Table of formation energy, density, band gap and volume per atom for crystals that contain magnesium

We computed the formation energy, density, band gap and volume per atom of 15 crystals that contain magnesium with PBE in VASP. The values are listed below.

```json
[
  {"crystal": "MgTiPd2", "structure": "P4/mmm", "formation energy (eV/atom)": -0.6213, "density (g/cm³)": 7.2, "band gap (eV)": 0.0, "volume per atom (Å³)": 16.33},
  {"crystal": "MgBi2", "structure": "P6/mmm", "formation energy (eV/atom)": 0.0585, "density (g/cm³)": 8.0, "band gap (eV)": 0.0, "volume per atom (Å³)": 30.49},
  {"crystal": "Ca6MgAu", "structure": "C2/m", "formation energy (eV/atom)": -0.1704, "density (g/cm³)": 2.8, "band gap (eV)": 0.0, "volume per atom (Å³)": 34.77},
  {"crystal": "MgAl4CuO8", "structure": "F-43m", "formation energy (eV/atom)": -2.6310, "density (g/cm³)": 3.9, "band gap (eV)": 0.0, "volume per atom (Å³)": 9.73},
  {"crystal": "KMg2Zn2AsO3", "structure": "Amm2", "formation energy (eV/atom)": -1.3526, "density (g/cm³)": 3.6, "band gap (eV)": 0.5, "volume per atom (Å³)": 17.45},
  {"crystal": "Mg2NbAlS6", "structure": "R3", "formation energy (eV/atom)": -1.0789, "density (g/cm³)": 2.9, "band gap (eV)": 0.9, "volume per atom (Å³)": 20.40},
  {"crystal": "Mg2Zn2CdO5", "structure": "Cm", "formation energy (eV/atom)": -1.8227, "density (g/cm³)": 4.7, "band gap (eV)": 1.1, "volume per atom (Å³)": 13.09},
  {"crystal": "MgCdTeS", "structure": "Cm", "formation energy (eV/atom)": -0.8135, "density (g/cm³)": 4.2, "band gap (eV)": 1.4, "volume per atom (Å³)": 29.52},
  {"crystal": "Mg4Te3S", "structure": "P-4m2", "formation energy (eV/atom)": -0.9797, "density (g/cm³)": 3.4, "band gap (eV)": 2.1, "volume per atom (Å³)": 31.15},
  {"crystal": "MgZnGe2O6", "structure": "Pmc2_1", "formation energy (eV/atom)": -1.7482, "density (g/cm³)": 5.7, "band gap (eV)": 2.2, "volume per atom (Å³)": 9.64},
  {"crystal": "MgSnBi2O6", "structure": "Cm", "formation energy (eV/atom)": -1.5987, "density (g/cm³)": 7.6, "band gap (eV)": 2.6, "volume per atom (Å³)": 14.42},
  {"crystal": "MgAlGaO4", "structure": "R3m", "formation energy (eV/atom)": -2.3752, "density (g/cm³)": 4.1, "band gap (eV)": 2.8, "volume per atom (Å³)": 10.63},
  {"crystal": "Na2MgSi2O6", "structure": "R-3", "formation energy (eV/atom)": -2.3279, "density (g/cm³)": 2.7, "band gap (eV)": 3.2, "volume per atom (Å³)": 12.33},
  {"crystal": "MgZnF4", "structure": "Cmmm", "formation energy (eV/atom)": -2.9202, "density (g/cm³)": 3.9, "band gap (eV)": 4.8, "volume per atom (Å³)": 11.77},
  {"crystal": "RbNa3Mg4F12", "structure": "Im-3m", "formation energy (eV/atom)": -3.2132, "density (g/cm³)": 3.1, "band gap (eV)": 6.2, "volume per atom (Å³)": 12.71}
]
```

In most cases, a larger volume per atom goes together with a higher formation energy. A comparison of RbNa3Mg4F12 with MgZnGe2O6 runs against this tendency: RbNa3Mg4F12 has a larger volume per atom (12.71 Å³ against 9.64 Å³), and yet its formation energy, −3.2132 eV/atom, is lower than the −1.7482 eV/atom of MgZnGe2O6. The highest formation energy in the table belongs to MgBi2, with 0.0585 eV/atom, and the lowest formation energy to RbNa3Mg4F12, with −3.2132 eV/atom.

Band gaps calculated with PBE are usually smaller than measured ones. It is common for PBE to overestimate volumes slightly, so that densities come out slightly low.